The following table gives calculated values for the maximum gap near the Fermi level, distance to the site's neighbours and change in volume per atom of 7 point defects in crystals that contain platinum. All values come from r2SCAN calculations performed in GPAW.

| crystal | crystal structure | defect | max. gap near the Fermi level (eV) | mean distance to neighbours (Å) | change in volume (%) |
|---|---|---|---|---|---|
| Na2PtH6 | Fm-3m | Pb-doped, cell of 36 atoms | 2.82 | 2.6789 | 2.394 |
| PtSnSe4 | Imma | In-doped, cell of 24 atoms | 0.60 | 2.7575 | 1.464 |
| TiPtSi | I-4m2 | 25% Ta, −0.8% biaxial strain in the (001) plane | 1.11 | 2.5558 | 1.056 |
| PtP2 | Pa-3 | Ni-doped, cell of 24 atoms | 0.57 | 2.3272 | −1.512 |
| PtAs2 | Pa-3 | Co-doped, cell of 24 atoms | 0.43 | 2.3924 | −1.703 |
| YPtSb | half-Heusler | 12.5% Ge | 0.53 | 2.8007 | −0.865 |
| K2PtC2 | P-3m1 | 16.7% B | 0.87 | 1.4084 | 3.278 |

As a rule, those crystals whose change in volume per atom is larger also have a maximum gap near the Fermi level that is larger. An exception is In-doped PtSnSe4 compared with TiPtSi with 25% Ta. Its change in volume per atom is larger: 1.464 % versus 1.056 %. Its maximum gap near the Fermi level is smaller: 0.60 eV versus 1.11 eV. The extremes of the maximum gap near the Fermi level in this set are Pb-doped Na2PtH6, at 2.82 eV, and Co-doped PtAs2, at 0.43 eV, the former being the largest and the latter the smallest.